For 11 crystals that contain zinc I calculated the elastic constant C11, formation energy and elastic constant C12 with PBEsol, using VASP, and the following table sets out the results.

```
crystal      structure  C11 (GPa)  formation energy (eV/atom)  C12 (GPa)
Zn4CdTe2Se3        R3m      85.05                       -0.50      38.91
ZnCu2GeTe4       I-42m      76.41                       -0.14      44.42
SrZn5           P6/mmm      97.03                       -0.21      46.02
Li2ZnSnS4        I-42m      63.50                       -0.90      46.54
Zn2SeS             R3m     121.20                       -0.73      49.94
MgZnSe2           R-3m     124.08                       -0.81      51.76
Zn4Se3S          P-43m      92.76                       -0.70      55.78
ZnSnN2             R3m     254.32                        0.02     108.19
ScZn2PN4           I-4     228.68                       -0.83     137.88
ZnNi2Ge        Heusler     192.43                       -0.29     166.89
ZrZnIr2        Heusler     293.48                       -0.64     192.23
```

The formation energy ranges from -0.90 eV/atom for Li2ZnSnS4 up to 0.02 eV/atom for ZnSnN2. Knowing the elastic constant C11 of a crystal in this table tells us little about its formation energy.